Calculated values, PBEsol in VASP: density of states near the Fermi level and maximum zone-centre phonon frequency without LO shift for 18 crystals of three elements, one row per crystal.

| crystal | DOS within 0.2 eV of the Fermi level (states/eV per atom) | max. phonon at Γ, no LO shift (cm⁻¹) |
|---|---|---|
| HfCo3C (Pm-3m) | 0.875 | 634 |
| ZrVN2 (P4/mmm) | 0.737 | 585 |
| Al3NiPt (P3m1) | 0.209 | 384 |
| CuPtO2 (R-3m) | 0.836 | 613 |
| CuAg2Sn (P3m1) | 0.345 | 196 |
| AlGaBi2 (P3m1) | 0.041 | 283 |
| Pt2WMo (P4/mmm) | 0.847 | 223 |
| PtReSb (half-Heusler) | 1.496 | 159 |
| AlAuSe2 (P-3m1) | 0.330 | 300 |
| KTaSe3 (cubic perovskite) | 0.419 | 223 |
| GeSn2Pb (P-4m2) | 0.153 | 200 |
| ZrCdAg2 (Heusler) | 0.377 | 171 |
| TaWN2 (Pmm2) | 0.388 | 602 |
| W2Si3Ge (Amm2) | 0.115 | 421 |
| LiAl2Ni (Heusler) | 0.248 | 488 |
| Ti3SiN2 (Amm2) | 0.642 | 689 |
| LiHfPd2 (Heusler) | 0.603 | 382 |
| NbMnC2 (P6_3/mmc) | 0.421 | 656 |

Of all rows, Ti3SiN2 shows the highest maximum zone-centre phonon frequency without LO shift, at 689 cm⁻¹. The lowest maximum zone-centre phonon frequency without LO shift belongs to PtReSb, at 159 cm⁻¹. Sorting by the density of states near the Fermi level does not bring the maximum zone-centre phonon frequency without LO shift into any recognisable order. I split the table: the 3 crystals that contain nitrogen average 625 cm⁻¹ in maximum zone-centre phonon frequency without LO shift, the remaining ones 356 cm⁻¹. CuPtO2 and Pt2WMo have nearly the same density of states near the Fermi level (0.836 states/eV per atom and 0.847 states/eV per atom), but clearly different maximum zone-centre phonon frequencies without LO shift (613 cm⁻¹ and 223 cm⁻¹).